Below are calculated values of the distance to the site's neighbours and change in volume per atom for 20 point defects in crystals that contain boron, obtained with MACE-MPA-0 in MACE 0.3.16.

| crystal | crystal structure | defect | mean distance to neighbours (Å) | change in volume (%) |
|---|---|---|---|---|
| ScBO3 | R-3c | 8.33% N | 1.4190 | 2.133 |
| FeBO3 | R-3c | 12.5% Si | 1.6864 | 1.100 |
| AlGaB4N6 | P3m1 | 25% Si | 1.7893 | 9.340 |
| BaGeB2O6 | R-3 | 7.14% Al | 1.8015 | 1.345 |
| LiSiBO4 | I-4 | Zn-doped, cell of 35 atoms | 1.9095 | 7.426 |
| YB2 | P6/mmm | N-doped, −1% biaxial strain in the (0001) plane, cell of 24 atoms | 1.9808 | -0.706 |
| BAs | wurtzite | S-doped, cell of 36 atoms | 2.0847 | -0.400 |
| FeCoB | Ima2 | 25% C | 2.1086 | -1.595 |
| InB3P4 | P-4m2 | 6.25% Se | 2.1176 | 1.778 |
| NiB | Cmcm | Co-doped, cell of 24 atoms | 2.1197 | -0.114 |
| Fe3Ni20B6 | Fm-3m | Zn-doped, cell of 29 atoms | 2.2685 | 0.920 |
| Al3BN4 | P-43m | Hg-doped, cell of 32 atoms | 2.2697 | 5.643 |
| YRu3B2 | P6/mmm | 25% P | 2.2817 | 4.249 |
| CoNiB2 | Amm2 | 16.7% Au | 2.2979 | 4.669 |
| AlGa2B2P5 | R3m | Si-doped, cell of 30 atoms | 2.3341 | 0.295 |
| TiB | Pnma | 6.25% Hf | 2.4274 | 1.609 |
| ScB2 | P6/mmm | W-doped, cell of 24 atoms | 2.4784 | -2.599 |
| V5SiB2 | I4/mcm | 5% Nb | 2.5891 | 1.432 |
| LaB6 | Pm-3m | Zr-doped, cell of 28 atoms | 3.1250 | -0.777 |
| TlBS3 | P2_1/c | 25% Si | 3.3078 | 1.961 |

No consistent trend links the change in volume per atom to the distance to the site's neighbours in these data. Of all the crystals listed, AlGaB4N6 with 25% Si has the largest change in volume per atom (9.340 %) and W-doped ScB2 the smallest (-2.599 %).